# Values of densities of states near the Fermi level in crystals that contain sulfur

Using Quantum ESPRESSO 7.5 and optB88-vdW, we obtained the densities of states near the Fermi level of 8 crystals that contain sulfur, listed in the table that follows. All structures were taken from an earlier relaxation with PBE+D3(BJ). The mean atomic mass is not produced by the calculations but is fixed by the formula.

| crystal | structure | DOS within 0.2 eV of the Fermi level (states/eV per atom) | mean atomic mass (u) |
|---|---|---|---|
| NbReSe2S2 | P3m1 | 0.78 | 83.53 |
| TaS2 | P6_3/mmc | 0.76 | 81.69 |
| SnTeS | P6_3mc | 0.67 | 92.79 |
| NbMoSe2S2 | P3m1 | 0.48 | 68.49 |
| TaMoSe2S2 | P-6m2 | 0.45 | 83.16 |
| MoSnSe2S2 | P3m1 | 0.25 | 72.79 |
| Ge2Se3S | P3m1 | 0.25 | 69.04 |
| TiSeS | P3m1 | 0.24 | 52.97 |

Crystals with a higher density of states near the Fermi level tend to have a higher mean atomic mass as well, though not necessarily without exceptions. Compare NbMoSe2S2 and MoSnSe2S2. NbMoSe2S2 has the higher density of states near the Fermi level, 0.48 states/eV per atom against 0.25 states/eV per atom, yet the mean atomic mass of NbMoSe2S2, at 68.49 u, is lower than the 72.79 u of MoSnSe2S2. Looking at the density of states near the Fermi level, the largest value belongs to NbReSe2S2 (0.78 states/eV per atom) and the smallest to TiSeS (0.24 states/eV per atom). Whether all of these crystals can actually be made is not something these calculations can answer, and some of them are purely hypothetical.